For each of 11 point defects in crystals that contain phosphorus, the table shows the distance to the site's neighbours, change in volume per atom and maximum gap near the Fermi level. These are calculated values (r2SCAN, VASP).

| crystal | crystal structure | defect | mean distance to neighbours (Å) | change in volume (%) | max. gap near the Fermi level (eV) |
|---|---|---|---|---|---|
| AlBP2 | P3m1 | Ge-doped, cell of 36 atoms | 2.4520 | 3.13 | 0.240 |
| Al2SbP | R3m | Ge-doped, cell of 28 atoms | 2.4340 | −1.95 | 0.620 |
| CdSiP2 | I-42d | W-doped, cell of 32 atoms | 2.3638 | −1.18 | 0.637 |
| Al2In3P5 | R3m | Sn-doped, cell of 30 atoms | 2.6448 | 1.74 | 0.865 |
| CdP2 | I4_122 | 12.5% Ag | 2.5626 | −0.88 | 0.876 |
| CaZn2P2 | P-3m1 | Te-doped, cell of 30 atoms | 2.7859 | 3.50 | 1.098 |
| Al5InP6 | C222 | Ge-doped, cell of 24 atoms | 2.4924 | 1.20 | 1.186 |
| Al3GaP4 | Pmn2_1 | 16.7% Sn | 2.5947 | 3.34 | 1.333 |
| Al6SbAs4P | C222 | 6.25% Te | 2.6955 | 0.82 | 1.454 |
| AlGaAsP | R3m | Ge-doped, cell of 28 atoms | 2.4348 | 0.42 | 1.634 |
| Al4AsP3 | Pm | S-doped, cell of 32 atoms | 2.4495 | −0.09 | 2.016 |

Of all entries, Te-doped CaZn2P2 has the largest change in volume per atom (3.50 %) and Ge-doped Al2SbP the smallest change in volume per atom (−1.95 %). Crystals with a larger change in volume per atom tend to have a larger distance to the site's neighbours as well. The tendency does not hold for Ge-doped AlBP2 and Al6SbAs4P with 6.25% Te. With 3.13 %, Ge-doped AlBP2 has a larger change in volume per atom than Al6SbAs4P with 6.25% Te (0.82 %), while its distance to the site's neighbours, 2.4520 Å, is smaller than that of Al6SbAs4P with 6.25% Te (2.6955 Å). Likewise, Ge-doped AlGaAsP has a larger change in volume per atom than CdP2 with 12.5% Ag, at 0.42 % against −0.88 %, and still a smaller distance to the site's neighbours, at 2.4348 Å against 2.5626 Å.